Calculated gap between filled and empty levels and change in volume per atom are given here for 8 point defects in crystals that contain oxygen. The method is r2SCAN, and the program is VASP.

```
crystal    crystal structure                      defect  gap between filled and empty levels (eV)  change in volume (%)
Na2MoO4               spinel   W-doped, cell of 28 atoms                                       4.8                   0.3
SrHfO3      cubic perovskite  Ti-doped, cell of 40 atoms                                       3.4                  -1.6
LiNbO2              P6_3/mmc  Na-doped, cell of 32 atoms                                       1.8                   2.2
Sc2TaNbO8               Immm                     12.5% N                                       0.5                   1.8
SiO2                    C2/c  Al-doped, cell of 24 atoms                                       0.0                   3.3
In2Si2O7               Fd-3m  Sb-doped, cell of 44 atoms                                       0.0                   4.2
NaTlO2                  R-3m  Cl-doped, cell of 28 atoms                                       0.0                   5.7
Mg7ZnO8                 P2/m   F-doped, cell of 32 atoms                                       0.0                   3.3
```

The table shows a tendency. As the gap between filled and empty levels grows, the change in volume per atom mostly falls. Compare W-doped Na2MoO4 with Ti-doped SrHfO3. The gap between filled and empty levels of W-doped Na2MoO4 is larger: 4.8 eV against 3.4 eV. The change in volume per atom of W-doped Na2MoO4 is larger: 0.3 % against -1.6 %.